## Calculated band gap and mean nearest-neighbour distance for crystals of space group Amm2 that contain oxygen

Listed below are 10 crystals of space group Amm2 that contain oxygen with their band gap and mean nearest-neighbour distance, all calculated in VASP with LDA.

| crystal | band gap (eV) | mean nearest-neighbour distance (Å) |
|---|---|---|
| BaSrZn2S2O2 | 2.10 | 2.2287 |
| ZrTiPb2O6 | 2.12 | 2.0320 |
| MgZnCd2O4 | 0.39 | 2.0095 |
| Hf3TiO8 | 2.72 | 1.9922 |
| VAlPb2O6 | 0.90 | 1.9499 |
| TaNbAg2O6 | 1.15 | 1.9477 |
| ScVPb2O6 | 1.80 | 1.9412 |
| ZrWO5 | 0.00 | 1.9030 |
| HfWO5 | 0.00 | 1.9000 |
| TiWO5 | 0.00 | 1.8745 |

The largest mean nearest-neighbour distance is found for BaSrZn2S2O2 and the smallest for TiWO5, with 2.2287 Å and 1.8745 Å. As a rule, the mean nearest-neighbour distance is larger where the band gap is larger, with some exceptions.

One exception is ScVPb2O6. It has a larger band gap than MgZnCd2O4, 1.80 eV against 0.39 eV, but a smaller mean nearest-neighbour distance, 1.9412 Å against 2.0095 Å. A further exception: Hf3TiO8 has a larger band gap than BaSrZn2S2O2 (2.72 eV against 2.10 eV), while the mean nearest-neighbour distance of Hf3TiO8 (1.9922 Å) is smaller than that of BaSrZn2S2O2 (2.2287 Å). The series TiWO5 1.8745 Å, ZrWO5 1.9030 Å, HfWO5 1.9000 Å changes a single element down its group, and the mean nearest-neighbour distance changes direction along the way.

With LDA, calculated band gaps tend to fall short of measured ones.